The table below lists the band gaps of 10 crystals that contain tantalum, as calculated with HSE06 in VASP. Relaxation of the crystal structures had been carried out beforehand with r2SCAN. The mean atomic mass given in the table was not a result of the calculations but followed from the chemical formula.

\begin{tabular}{lrrr}
\hline
crystal & structure & band gap (eV) & mean atomic mass (u) \\
\hline
Na2TaNbO6 & R-3 & 3.7 & 42 \\
TaPO5 & C2/c & 5.2 & 42 \\
TaNb2Al7Ni2 & Cm & 0.0 & 56 \\
TaNbSe5 & Pm & 0.0 & 96 \\
TaInPt & half-Heusler & 1.5 & 164 \\
TiTa & P-3m1 & 0.0 & 114 \\
Ta2O5 & C2/m & 4.6 & 63 \\
BaCaScTaO6 & F-43m & 4.7 & 50 \\
ScTaSn2O6 & P4/mmm & 2.4 & 56 \\
Ta3MoC4 & Pm-3m & 0.0 & 86 \\
\hline
\end{tabular}

The 5 crystals that contain oxygen had a mean band gap of 4.1 eV, compared with 0.3 eV for the others. On the whole, where the band gap was larger, the mean atomic mass was lower. One exception was TaInPt, whose band gap of 1.5 eV was larger than the 0.0 eV of TaNb2Al7Ni2, while its mean atomic mass, 164 u, was higher than that of TaNb2Al7Ni2, 56 u.